For 10 films with (11-20) faces, the table reports electron affinity, ionisation energy and minimum direct gap. All entries come from PBE0@PBE calculations run in GPAW. Prior to these calculations, PBE was used to relax the structures.

| crystal | crystal structure | film | electron affinity (eV) | ionisation energy (eV) | minimum direct gap (eV) |
|---|---|---|---|---|---|
| NaBiF4(11-20) | R-3m | 4.1 Å | 1.8 | 8.480 | 6.717 |
| LaLuO3(11-20) | P3m1 | 7.5 Å | 0.8 | 5.887 | 5.373 |
| AlN(11-20) | wurtzite | 9.4 Å | 2.2 | 7.140 | 4.911 |
| MgZnO2(11-20) | P3m1 | 6.6 Å | 3.0 | 7.686 | 4.684 |
| MgSiN2(11-20) | P3m1 | 9.3 Å | 2.3 | 6.030 | 3.727 |
| BeCdTeSe(11-20) | P3m1 | 6.2 Å | 3.2 | 6.597 | 3.429 |
| AlP(11-20) | wurtzite | 11.7 Å | 3.3 | 6.585 | 3.250 |
| AgBiS2(11-20) | R-3m | 8.1 Å | 3.3 | 5.678 | 2.400 |
| HfAlN2F(11-20) | P-6m2 | 8.3 Å | 2.7 | 5.064 | 2.375 |
| CaCd2As2(11-20) | P-3m1 | 8.9 Å | 3.4 | 4.905 | 1.513 |

Across the table, minimum direct gap mostly falls as electron affinity increases, so a larger electron affinity tends to mean a smaller minimum direct gap. BeCdTeSe(11-20) and HfAlN2F(11-20) run against this tendency: BeCdTeSe(11-20) has the larger electron affinity of the two (3.2 eV against 2.7 eV), yet its minimum direct gap is larger (3.429 eV against 2.375 eV). Values of electron affinity range from 0.8 eV for LaLuO3(11-20) up to 3.4 eV for CaCd2As2(11-20).